### Density of states near the Fermi level and work function of films with (100) faces that contain oxygen: calculated values

Calculations with PBEsol in VASP were made for 10 films with (100) faces that contain oxygen, and the density of states near the Fermi level and work function obtained from them are listed below.

```
crystal,crystal structure,film,DOS within 0.2 eV of the Fermi level (states/eV per atom),work function (eV)
HfTa2O6(100),I4/mmm,3.5 Å,0.2,3.215
NaNiO2(100),C2/m,10.1 Å,0.2,5.179
Ca2CuCl2O2(100),I4/mmm,5.7 Å,0.3,4.734
HfWO4(100),Cmmm,6.8 Å,0.3,4.471
VWO4(100),Cmmm,13.2 Å,0.4,4.630
NbVO4(100),I-4m2,3.9 Å,0.5,4.617
OsO2(100),rutile,11.2 Å,0.5,5.434
BaSrRuO4(100),I4mm,7.8 Å,0.6,2.846
IrRuO4(100),P-42_1m,6.7 Å,0.8,5.814
Cs2Rb3O10(100),–,"10 Å, Cs at the surface",1.9,3.536
```

The largest work function in the table was that of IrRuO4(100), 5.814 eV, and the smallest was that of BaSrRuO4(100), 2.846 eV. In this table, knowing the work function of a crystal said little about its density of states near the Fermi level.